# Density, Debye temperature and elastic constant C44 across crystals that contain tellurium

Here we have 6 crystals that contain tellurium, and for each one the table lists the density, Debye temperature and elastic constant C44, all calculated with PET-OMat-S+D3(BJ) in UPET.

```
crystal       structure  density (g/cm³)  elastic Debye temperature (K)  C44 (GPa)
Hg3Te2Se           P3m1              7.8                            132      10.69
CdTe        zinc blende              5.7                            133      14.86
ZnCdTe2            P3m1              5.7                            172      12.76
Zn2TeSe             R3m              5.5                            229      18.93
MgZnCd2Te4         P3m1              5.3                            165      10.60
Mg5TeSe4          I-4m2              3.4                            222      19.04
```

Of all the crystals here, Hg3Te2Se gives the highest density, 7.8 g/cm³, and Mg5TeSe4 the lowest density, 3.4 g/cm³. As a rough rule in this table, a higher Debye temperature goes along with a lower density, with some exceptions. Take ZnCdTe2 and MgZnCd2Te4, though. The Debye temperature of ZnCdTe2 is higher, 172 K to 165 K, but its density, at 5.7 g/cm³, is higher than the 5.3 g/cm³ of MgZnCd2Te4.